## Calculated change in volume per atom and density of states near the Fermi level of point defects in crystals that contain silicon

For 7 point defects in crystals that contain silicon, the change in volume per atom and density of states near the Fermi level were calculated with r2SCAN. The program used was VASP. The table below shows the results.

| crystal | crystal structure | defect | change in volume (%) | DOS within 0.4 eV of the Fermi level (states/eV per atom) |
|---|---|---|---|---|
| SiGe5Sn4 | R3m | 6.67% N | -3.10 | 0.166 |
| PtSi | Pnma | 25% Al | 0.35 | 0.197 |
| CoSi2 | fluorite | Sb-doped, cell of 24 atoms | 7.32 | 0.209 |
| TiTa2Si3Ge3 | C2 | 25% Hf | 1.70 | 0.269 |
| Pt2SiGe | Pm | 25% Sb | 3.70 | 0.280 |
| Nb2MoSi6 | C222 | 12.5% Ta | -0.08 | 0.292 |
| NiPdSi2 | Pmm2 | 25% C | -2.17 | 0.307 |

There is no clear trend linking the density of states near the Fermi level to the change in volume per atom in this set of crystals. Among these crystals, the change in volume per atom ranges from -3.10 % for SiGe5Sn4 with 6.67% N to 7.32 % for Sb-doped CoSi2.